## Calculated lattice parameter a and density of states near the Fermi level of crystals with the cubic perovskite structure

I calculated the lattice parameter a and density of states near the Fermi level of 15 crystals with the cubic perovskite structure with r2SCAN, using VASP 6.6.1, and the values are collected below. I list the mean atomic mass for reference. It comes from the formula, not from the calculations.

\begin{tabular}{lrrr}
\hline
crystal & a (Å) & DOS within 0.2 eV of the Fermi level (states/eV per atom) & mean atomic mass (u) \\
\hline
CsTiF3 & 4.314 & 0.750 & 47.6 \\
RuBiO3 & 3.956 & 0.582 & 71.6 \\
SrGeS3 & 4.784 & 0.458 & 51.3 \\
KNbSe3 & 5.097 & 0.451 & 73.8 \\
TaPbO3 & 4.049 & 0.420 & 87.2 \\
CsNbS3 & 4.928 & 0.371 & 64.4 \\
KTaS3 & 4.841 & 0.294 & 63.2 \\
KPtF3 & 4.320 & 0.261 & 58.2 \\
LaNiO3 & 3.806 & 0.235 & 49.1 \\
KHgI3 & 5.981 & 0.226 & 124.1 \\
LaAlSe3 & 4.917 & 0.151 & 80.6 \\
LaAuO3 & 4.133 & 0.148 & 76.8 \\
TlHgBr3 & 5.533 & 0.141 & 128.9 \\
CaPdH3 & 3.704 & 0.130 & 29.9 \\
CsZnH3 & 4.093 & 0.069 & 40.3 \\
\hline
\end{tabular}

The highest density of states near the Fermi level I found is that of CsTiF3 (0.750 states/eV per atom). The lowest density of states near the Fermi level is that of CsZnH3 (0.069 states/eV per atom). There is no clear pattern connecting the lattice parameter a with the density of states near the Fermi level in these data. The 3 crystals that contain lanthanum have a mean density of states near the Fermi level of 0.178 states/eV per atom, the others one of 0.346 states/eV per atom.